Calculated density and mean nearest-neighbour distance for crystals that contain aluminium

Calculations with PBE in GPAW 26.7.0 give the density and mean nearest-neighbour distance of the 13 crystals that contain aluminium shown in the table. The mean atomic mass is not a result of the calculations. It follows directly from the chemical formula.

| crystal | structure | density (g/cm³) | mean nearest-neighbour distance (Å) | mean atomic mass (u) |
|---|---|---|---|---|
| Mn2Al5 | P4/mbm | 3.9 | 2.6202 | 35.0 |
| AlIn3Sb2As2 | Cmm2 | 5.1 | 2.6397 | 95.6 |
| Al2BAs3 | P3m1 | 3.9 | 2.2870 | 48.3 |
| TiAl2 | fluorite | 2.8 | 2.6892 | 33.9 |
| NbAl12 | Im-3 | 3.1 | 2.7771 | 32.1 |
| AlCuPt2 | P4/mmm | 14.1 | 2.6711 | 120.2 |
| TiAlW | P-6m2 | 8.9 | 2.6442 | 86.2 |
| Al2Ga2BiAs3 | Pm | 5.0 | 2.5247 | 78.4 |
| MnAlCoCu | P4mm | 6.7 | 2.5189 | 51.1 |
| Al2InBAs4 | P3m1 | 4.4 | 2.3712 | 59.9 |
| AlPt | CsCl type | 12.5 | 2.6786 | 111.0 |
| TiAl2Ag | P3m1 | 5.2 | 2.8174 | 52.4 |
| Al8CoCuPt2 | Cmmm | 6.0 | 2.5180 | 60.7 |

Reading down the density column, the highest value is that of AlCuPt2, 14.1 g/cm³, and the lowest value is that of TiAl2, 2.8 g/cm³. In general, the higher the density, the higher the mean atomic mass, although the trend is not strict. Compare MnAlCoCu and Al2Ga2BiAs3: the density is 6.7 g/cm³ for MnAlCoCu and 5.0 g/cm³ for Al2Ga2BiAs3, so MnAlCoCu has the higher density. Its mean atomic mass, however, is lower: 51.1 u against 78.4 u. The volume per atom of Al2Ga2BiAs3 is 26.033 Å³, that of MnAlCoCu is 12.614 Å³. This difference outweighs the heavier atoms of Al2Ga2BiAs3, and so Al2Ga2BiAs3 is less dense than MnAlCoCu. The tendency fails for Al8CoCuPt2 and AlIn3Sb2As2 too. Although the density of Al8CoCuPt2, 6.0 g/cm³, is higher than that of AlIn3Sb2As2, 5.1 g/cm³, the mean atomic mass of Al8CoCuPt2, 60.7 u, is lower than that of AlIn3Sb2As2, 95.6 u. Density equals the mean atomic mass divided by the volume per atom. For AlIn3Sb2As2 the volume per atom is 31.052 Å³, for Al8CoCuPt2 it is 16.846 Å³. The larger volume of AlIn3Sb2As2 more than offsets its heavier atoms, which makes AlIn3Sb2As2 the less dense crystal.